This table covers 8 films that contain indium. The surface energy, band gap and ionisation energy shown for each were calculated with r2SCAN, with VASP as the code.

```
crystal             crystal structure    film  surface energy (J/m²)  band gap (eV)  ionisation energy (eV)
In2AgAsSe2(100)                 I-4m2   4.3 Å                    0.4           0.55                   4.749
GaInBiAs(11-20)                   R3m   8.8 Å                    0.4           0.81                   4.633
Al2In3As3P2(11-20)                R3m   6.2 Å                    0.8           0.88                   5.503
In2SbAs(110)                    I-42d  11.2 Å                    0.5           0.90                   4.914
AlGa2InSb4(11-20)                 R3m   4.4 Å                    0.4           1.38                   5.127
AlInAs2(11-20)                   P3m1   4.1 Å                    0.5           2.19                   5.749
Al2In2P3N(11-20)                 P3m1   3.8 Å                    0.6           2.38                   5.787
GaInF6(11-20)                     R-3   7.8 Å                    0.9           4.24                  10.098
```

On the whole, the band gap goes up with the ionisation energy: where the ionisation energy is higher, the band gap is mostly larger too. For In2AgAsSe2(100) against GaInBiAs(11-20) it works the other way: the higher ionisation energy belongs to In2AgAsSe2(100) (4.749 eV against 4.633 eV), but the band gap of In2AgAsSe2(100) is smaller (0.55 eV against 0.81 eV). Among the 5 crystals that contain arsenic, the mean band gap comes to 1.07 eV. The other crystals reach a mean of 2.67 eV.